**Surface energy, ionisation energy and electron affinity for a set of films that contain gallium**

We calculated the surface energy, ionisation energy and electron affinity of 9 films that contain gallium with PBEsol. The calculations used VASP 6.6.1. The table gives the results.

| crystal | crystal structure | film | surface energy (J/m²) | ionisation energy (eV) | electron affinity (eV) |
|---|---|---|---|---|---|
| AlGaInN3(100) | C2/m | 22.5 Å | 2.159 | 6.557 | 6.4 |
| AlGaIn4N6(010) | Cm | 5.1 Å | 1.665 | 4.924 | 4.6 |
| Ga2S3(010) | Cc | 9.6 Å | 0.506 | 6.199 | 4.3 |
| Ga2In3Sb5(100) | C2 | 20.1 Å | 0.626 | 4.629 | 4.1 |
| Ga3SbAs2(100) | I-4m2 | 4.1 Å | 0.519 | 4.876 | 3.9 |
| LiGaTe2(11-20) | R3m | 4.3 Å | 0.194 | 5.886 | 3.7 |
| Ga2In3As2P3(11-20) | R3m | 4.1 Å | 0.519 | 5.348 | 3.7 |
| CaGaAgSb2(11-20) | P3m1 | 4.5 Å | 0.434 | 4.617 | 3.6 |
| ScGaN2(11-20) | P3m1 | 10.1 Å | 1.415 | 4.391 | 2.5 |

The largest electron affinity in the table belongs to AlGaInN3(100) (6.4 eV). The smallest electron affinity belongs to ScGaN2(11-20) (2.5 eV). The ionisation energy largely follows the electron affinity. Crystals with a larger electron affinity mostly show a higher ionisation energy.

Compare Ga2In3Sb5(100) with LiGaTe2(11-20). The electron affinity of Ga2In3Sb5(100) is larger, at 4.1 eV against 3.7 eV. But its ionisation energy is lower, at 4.629 eV against 5.886 eV. The 4 crystals that contain indium have a mean electron affinity of 4.7 eV. The others have a mean of 3.6 eV.